### Computed density and lattice thermal conductivity at 300 K of crystals of space group R-3m that contain oxygen

The table lists the density and lattice thermal conductivity at 300 K of 7 crystals of space group R-3m that contain oxygen, all calculated with r2SCAN in the unnamed code.

| crystal | density (g/cm³) | lattice thermal conductivity at 300 K (W/(m K)) |
|---|---|---|
| MgO | 3.57 | 20 |
| Mg3ZnSi2O8 | 4.06 | 15 |
| Mg3ZnGe2O8 | 4.83 | 19 |
| Mg3ZnSn2O8 | 5.28 | 19 |
| Mg2GaIn3O8 | 5.75 | 17 |
| Zn2GaIn3O8 | 6.59 | 14 |
| GaIn3Cd2O8 | 6.87 | 13 |

The lattice thermal conductivity at 300 K and the density broadly run against each other: crystals whose lattice thermal conductivity at 300 K is higher mostly have a lower density. An exception is Mg3ZnSn2O8: its lattice thermal conductivity at 300 K is higher than that of Mg3ZnSi2O8 (19 W/(m K) against 15 W/(m K)), yet its density is higher (5.28 g/cm³ against 4.06 g/cm³). Averaged over the 3 crystals that contain indium, the lattice thermal conductivity at 300 K is 15 W/(m K), against 18 W/(m K) for the others. These results do not indicate which of the crystals can be prepared. Some of them have so far existed only on paper.